Shear modulus, density, bulk modulus and Debye temperature of crystals that contain molybdenum: calculated values

This table gives calculated values of the shear modulus, density, bulk modulus and Debye temperature for 10 crystals that contain molybdenum. The calculations used PET-MAD-S 1.6 and were carried out in UPET.

| crystal | shear modulus (GPa) | density (g/cm³) | bulk modulus (GPa) | elastic Debye temperature (K) |
|---|---|---|---|---|
| NbPtMo2 (P4_2/mmc) | 67.92 | 12.4 | 206.93 | 311 |
| TaMoN2 (Pmm2) | 139.04 | 12.1 | 245.59 | 513 |
| AlPtMo6 (P-4m2) | 114.83 | 10.8 | 209.81 | 435 |
| Ru3Mo3P2 (Pm) | 99.85 | 9.5 | 245.68 | 446 |
| WMoO4 (P2_1/c) | 145.39 | 8.7 | 273.43 | 611 |
| Nb2Mo2CN3 (P3m1) | 182.81 | 8.5 | 262.02 | 697 |
| Mo2SiGe3 (Amm2) | 153.20 | 8.3 | 166.50 | 574 |
| NbMoC2 (P4/mmm) | 120.93 | 8.1 | 263.05 | 579 |
| MoSiGe (Fdd2) | 126.50 | 7.7 | 170.72 | 551 |
| CaMoO3 (cubic perovskite) | 59.97 | 5.0 | 189.95 | 503 |

Of all the entries, Nb2Mo2CN3 shows the highest Debye temperature (697 K), while NbPtMo2 shows the lowest Debye temperature (311 K). The table shows a tendency for the Debye temperature to increase along with the shear modulus, such that crystals with a higher shear modulus mostly have a higher Debye temperature. One deviation concerns TaMoN2 and NbMoC2. The shear modulus is higher for TaMoN2, at 139.04 GPa against 120.93 GPa, but the Debye temperature of TaMoN2, 513 K, is lower than that of NbMoC2, 579 K.